Gap between filled and empty levels and maximum atomic spin moment of point defects in crystals that contain titanium

Below are gap between filled and empty levels and maximum atomic spin moment of 8 point defects in crystals that contain titanium. All values come from r2SCAN calculations in VASP 6.6.1. The crystal structures were relaxed beforehand with PBEsol.

```
crystal     crystal structure                                               defect  gap between filled and empty levels (eV)  max. spin moment of an atom (μB)
Ba3HfTi2O9               Cmm2  O vacancy (next to 1 Hf and 1 Ti), cell of 29 atoms                                      0.00                               0.3
SrTiO3       cubic perovskite                         Sr vacancy, cell of 34 atoms                                      0.00                               0.1
HfTi2VO8                 P2/m                     O interstitial, cell of 25 atoms                                      0.31                               1.0
HfTi3O8                    P2                                              12.5% F                                      0.00                               0.5
TiGe3O8                  C2/m                                              12.5% N                                      1.58                               0.6
HfTiO4                     Cm                                               25% Nb                                      0.11                               0.4
BaSrTiO4                 I4mm                         Ba vacancy, cell of 34 atoms                                      0.00                               0.2
TiRuTe           half-Heusler                  Ru-on-Te antisite, cell of 24 atoms                                      0.22                               1.2
```

A larger gap between filled and empty levels generally goes with a larger maximum atomic spin moment in this set. TiGe3O8 with 12.5% N departs from this. Its gap between filled and empty levels is larger than that of the Ru-on-Te antisite in TiRuTe (1.58 eV against 0.22 eV), yet its maximum atomic spin moment is smaller (0.6 μB against 1.2 μB).